Using Quantum ESPRESSO 7.5 at the PBE level, we obtain the formation energy and maximum atomic spin moment for 7 crystals of space group R3 that contain molybdenum. The table below summarizes them. The column of mean atomic masses follows from the formulas and owes nothing to the calculations.

```
crystal,formation energy (eV/atom),max. spin moment of an atom (μB),mean atomic mass (u)
TaV2MoO6,-2.10,1.183,47.5
TaV2MoSe6,-0.56,1.573,85.3
Ta3Co2WMo3,0.09,1.493,125.8
Ta3CoW2Mo3,0.02,1.399,139.7
TaV2MoS6,-0.86,1.302,57.1
Nb3CoAgMo3,0.15,1.014,91.7
CoIrW3Mo3,0.03,1.239,136.3
```

For the maximum atomic spin moment, TaV2MoSe6 marks the upper end of the table at 1.573 μB, and Nb3CoAgMo3 marks the lower end at 1.014 μB. We find no clear connection between the mean atomic mass and the maximum atomic spin moment of these crystals. The series TaV2MoO6 1.183 μB, TaV2MoS6 1.302 μB, TaV2MoSe6 1.573 μB changes only one element, moving down its group, and the maximum atomic spin moment grows at each step.